Gap between filled and empty levels and maximum atomic spin moment calculated for point defects in crystals that contain silicon

Calculated values of gap between filled and empty levels and maximum atomic spin moment are given below for 9 point defects in crystals that contain silicon. All were obtained with HSEsol using VASP 6.6.1. The calculations were performed on structures previously relaxed at the PBE level.

```
crystal    crystal structure                                              defect  gap between filled and empty levels (eV)  max. spin moment of an atom (μB)
SiO2                P4_12_12                                              25% Ga                                       0.0                             0.186
Si2SnC3                 Imm2                           B-doped, cell of 30 atoms                                       0.5                             0.190
SiS2                       –                   In-doped, sheet, cell of 24 atoms                                       0.4                             0.362
Si2GeN4                   Cc                        Ge vacancy, cell of 27 atoms                                       1.2                             0.558
Si3GeC4                P-43m                          Li-doped, cell of 32 atoms                                       0.8                             0.306
HfSiC2                   R3m  3.85% P, +2.25% biaxial strain in the (0001) plane                                       0.7                             0.066
MgSiO3                  C2/m                          Cu-doped, cell of 30 atoms                                       3.9                             0.709
La3AgSiS7               P6_3                                             3.57% P                                       0.9                             0.303
Si                  P6_3/mmc                   Si interstitial, cell of 37 atoms                                       0.2                             0.000
```

- Of all entries, the maximum atomic spin moment is largest for Cu-doped MgSiO3 (0.709 μB) and smallest for the Si interstitial in Si (0.000 μB).
- Crystals with a larger maximum atomic spin moment tend to have a larger gap between filled and empty levels as well.
- An exception is formed by In-doped SiS2 and HfSiC2 with 3.85% P: the maximum atomic spin moment of In-doped SiS2 (0.362 μB) is larger than that of HfSiC2 with 3.85% P (0.066 μB), yet its gap between filled and empty levels (0.4 eV) is smaller than that of HfSiC2 with 3.85% P (0.7 eV).